The following 9 crystals of space group P3m1 are shown with minimum direct gaps. The calculations used PBEsol+D3(BJ) and were run in GPAW 26.7.0. The structures were not relaxed with the method used here. They were relaxed with PBEsol first. Unlike the other values, the mean atomic mass follows directly from the formula.

| crystal | minimum direct gap (eV) | mean atomic mass (u) |
|---|---|---|
| Zn8Se3S5 | 1.38 | 57.52 |
| Al2GaAsP2 | 1.70 | 43.43 |
| Al2BAs2P | 0.61 | 40.93 |
| GaInP2 | 0.65 | 61.62 |
| In3AsP2 | 0.17 | 80.22 |
| SiC | 2.75 | 20.05 |
| MgCdTeS | 0.55 | 74.09 |
| Zn3CdSe2S2 | 0.73 | 66.33 |
| Mg2Zn2SeS3 | 1.79 | 44.32 |

Where the mean atomic mass is higher, the minimum direct gap is mostly smaller. Compare Zn8Se3S5 and Al2BAs2P. The mean atomic mass is higher for Zn8Se3S5 (57.52 u) than for Al2BAs2P (40.93 u). The minimum direct gap is larger for Zn8Se3S5 (1.38 eV) than for Al2BAs2P (0.61 eV). The minimum direct gap is largest for SiC (2.75 eV) and smallest for In3AsP2 (0.17 eV).